Table of band gaps for crystals that contain sodium

We computed the band gaps of 13 crystals that contain sodium at the LDA level in Quantum ESPRESSO, and the table gathers the values. Structural relaxation was carried out separately, with PBEsol, ahead of these calculations. The mean atomic mass in the table is not a calculated quantity. It follows directly from the chemical formula.

| crystal | structure | band gap (eV) | mean atomic mass (u) |
|---|---|---|---|
| NaSi2N3 | Cmc2_1 | 4.2 | 20.20 |
| Na2CaV4O12 | P4/nbm | 2.8 | 25.36 |
| Na2SrV4O12 | P4/nbm | 2.9 | 27.86 |
| NaLiTa2Ge2O10 | C2 | 3.4 | 43.57 |
| NaLaZr2O6 | Imm2 | 3.7 | 44.03 |
| Cs2NaFeF6 | Fm-3m | 1.5 | 45.86 |
| NaTaO3 | Pnma | 2.6 | 50.39 |
| NaSrAs | P-62m | 0.8 | 61.84 |
| Na3SbSe4 | I-43m | 0.8 | 63.33 |
| NaTlO2 | R-3m | 0.6 | 64.84 |
| NaAuCl2 | Amm2 | 0.0 | 72.72 |
| NaSrSb | P-62m | 0.9 | 77.46 |
| NaBi2 | cubic Laves | 0.0 | 146.98 |

Crystals with a larger band gap mostly show a lower mean atomic mass, although not every pair need follow this. Compare NaLaZr2O6 and Na2CaV4O12. NaLaZr2O6 has the larger band gap, 3.7 eV against 2.8 eV, yet the mean atomic mass of NaLaZr2O6, at 44.03 u, is higher than the 25.36 u of Na2CaV4O12. The tendency also fails for NaSrSb compared with NaTlO2. The band gap of NaSrSb is larger (0.9 eV against 0.6 eV), and yet its mean atomic mass is higher than that of NaTlO2 (77.46 u against 64.84 u).